We calculated the Poisson's ratio, elastic constant C13 and Young's modulus of 7 crystals of three elements with PET-MAD-S 1.6, using UPET, and list them in the following table.

<table>
<tr><th>crystal</th><th>Poisson's ratio</th><th>C13 (GPa)</th><th>Young's modulus (GPa)</th></tr>
<tr><td>HgZnTe2 (R3m)</td><td>0.319</td><td>28</td><td>46.23</td></tr>
<tr><td>CuAgBr2 (R3m)</td><td>0.452</td><td>33</td><td>11.27</td></tr>
<tr><td>Sc2CuAg (P4mm)</td><td>0.302</td><td>61</td><td>87.81</td></tr>
<tr><td>HfTi2N3 (I4/mmm)</td><td>0.245</td><td>96</td><td>365.76</td></tr>
<tr><td>Ti2TaMo3 (P4/mmm)</td><td>0.394</td><td>132</td><td>103.93</td></tr>
<tr><td>Nb4CN2 (I4/mmm)</td><td>0.311</td><td>138</td><td>264.86</td></tr>
<tr><td>W2Mo3N5 (P-6m2)</td><td>0.336</td><td>202</td><td>292.63</td></tr>
</table>

HfTi2N3 has the highest Young's modulus (365.76 GPa) and CuAgBr2 the lowest Young's modulus (11.27 GPa). The elastic constant C13 is usually higher where the Young's modulus is higher. Exceptions exist. One is HfTi2N3, whose Young's modulus of 365.76 GPa is higher than the 264.86 GPa of Nb4CN2, while its elastic constant C13 of 96 GPa is lower than the 138 GPa of Nb4CN2. Grouping the crystals by whether they contain nitrogen gives a mean Young's modulus of 307.75 GPa for the 3 that do and 62.31 GPa for the others.